Calculated band gap, volume per atom and density of crystals of space group Pmmn that contain oxygen

For this report, the band gap, volume per atom and density of 8 crystals of space group Pmmn that contain oxygen were calculated with PBE using the unnamed code, and the results are collected in the following table. While the other values come from the calculations, the mean atomic mass is fixed by the formula of each crystal.

| crystal | band gap (eV) | mean atomic mass (u) | volume per atom (Å³) | density (g/cm³) |
|---|---|---|---|---|
| Al2O5 | 2.88 | 19 | 11.42 | 2.8 |
| TiO3 | 2.40 | 24 | 11.59 | 3.4 |
| ZnO | 0.87 | 41 | 13.47 | 5.0 |
| ZrPb2O5 | 2.36 | 73 | 17.35 | 7.0 |
| InCuO | 0.00 | 65 | 14.97 | 7.2 |
| PbO | 1.83 | 112 | 23.17 | 8.0 |
| SnBi2O5 | 2.28 | 77 | 15.23 | 8.4 |
| TaNbO | 0.00 | 97 | 18.75 | 8.6 |

The band gap and the density appear to be inversely linked, since a larger band gap generally comes with a lower density in this set. An example that breaks the trend is SnBi2O5, whose band gap of 2.28 eV is larger than the 0.87 eV of ZnO, but whose density of 8.4 g/cm³ is higher than the 5.0 g/cm³ of ZnO. Although the band gap of TiO3 (2.40 eV) is almost equal to that of ZrPb2O5 (2.36 eV), the two crystals differ clearly in density, with 3.4 g/cm³ and 7.0 g/cm³.